For 15 crystals that contain magnesium we calculated the density, density of states near the Fermi level and band gap with LDA in Quantum ESPRESSO 7.5, and the results are gathered in the table below. It is worth remembering that LDA usually gives band gaps smaller than those found in measurements.

| crystal | structure | density (g/cm³) | DOS within 0.2 eV of the Fermi level (states/eV per atom) | band gap (eV) |
|---|---|---|---|---|
| Mg2Cu2AsP | P-6m2 | 5.01 | 0.116 | 0.000 |
| YMg2SbC | P4/mmm | 4.84 | 0.120 | 0.000 |
| MgAgSb | half-Heusler | 6.43 | 0.157 | 0.000 |
| LiMgSb | half-Heusler | 4.22 | 0.200 | 0.000 |
| MgZnCu | Imma | 6.05 | 0.229 | 0.000 |
| MgAg | R-3m | 6.34 | 0.317 | 0.000 |
| MgCd | R-3m | 5.58 | 0.367 | 0.000 |
| Mg3P | Cu3Au type | 2.40 | 0.375 | 0.000 |
| MgPd | CsCl type | 7.28 | 0.422 | 0.000 |
| MgScAu2 | Heusler | 11.06 | 0.495 | 0.000 |
| MgHgSb | half-Heusler | 7.55 | 0.613 | 0.000 |
| MgNi3C | Pm-3m | 6.77 | 0.841 | 0.000 |
| SrMgScCd | P4mm | 4.35 | 0.966 | 0.000 |
| MgW2 | cubic Laves | 12.52 | 0.987 | 0.000 |
| MgSc | CsCl type | 2.66 | 1.252 | 0.000 |

MgW2 shows the highest density in this set, 12.52 g/cm³, and Mg3P the lowest, 2.40 g/cm³. Knowing the density of a crystal here does not tell you much about its density of states near the Fermi level, since the two are not related in any obvious way.